**Poisson's ratio, elastic constant C13 and minimum optical phonon frequency for a set of crystals that contain aluminium**

Given: the Poisson's ratio, elastic constant C13 and minimum optical phonon frequency of 6 crystals that contain aluminium, as calculated with vdW-DF-C09 in SIESTA.

| crystal | structure | Poisson's ratio | C13 (GPa) | min. optical phonon at Γ (cm⁻¹) |
|---|---|---|---|---|
| AlGaSe5 | I-4 | 0.1883 | 14.3 | 83.95 |
| Al2PN | R3m | 0.2868 | 64.4 | 147.20 |
| ScAlBi2O6 | R3 | 0.3343 | 108.8 | 102.29 |
| AlPSe4 | I-4 | 0.2625 | 28.1 | 64.10 |
| AlP | wurtzite | 0.2799 | 41.6 | 94.92 |
| ScAlIn2O6 | R3 | 0.3159 | 111.2 | 149.41 |

At 0.3343, the Poisson's ratio of ScAlBi2O6 is the highest. At 0.1883, that of AlGaSe5 is the lowest. As a tendency, the elastic constant C13 is higher where the Poisson's ratio is higher. The tendency does not hold for ScAlBi2O6 against ScAlIn2O6. With a Poisson's ratio of 0.3343 against 0.3159, ScAlBi2O6 still has an elastic constant C13 of 108.8 GPa, which is lower than the 111.2 GPa of ScAlIn2O6.